### Results: maximum atomic spin moments of crystals of 5 elements

In the table, 10 crystals of 5 elements are listed together with their maximum atomic spin moments, obtained from PBE calculations performed in SIESTA. The column of mean atomic mass is given for reference and follows from the formula alone.

| crystal | max. spin moment of an atom (μB) | mean atomic mass (u) |
|---|---|---|
| Ti2WMoC2N2 (Pm) | 0.58 | 53.4 |
| CaNbCrPbO6 (F-43m) | 2.56 | 48.8 |
| CaNbFePbO6 (F-43m) | 4.05 | 49.2 |
| SrNbCrPbO6 (F-43m) | 2.58 | 53.6 |
| BaSrFeBiSe6 (F-43m) | 2.94 | 96.4 |
| Ba2Ti2Co2As4O (I4/mmm) | 0.57 | 73.1 |
| HfTiNbVO8 (Cm) | 1.72 | 41.5 |
| ZrHfTiNbO8 (I-4) | 0.38 | 44.9 |
| SrZrTiFeO6 (F-43m) | 3.68 | 37.9 |
| La4Mn2FeCoSn4 (I-42m) | 3.76 | 104.6 |

The maximum atomic spin moments range from 0.38 μB for ZrHfTiNbO8 to 4.05 μB for CaNbFePbO6. No tendency linking the mean atomic mass to the maximum atomic spin moment could be identified from these data. A mean maximum atomic spin moment of 3.61 μB is obtained for the 4 crystals that contain iron, compared with 1.40 μB for the others.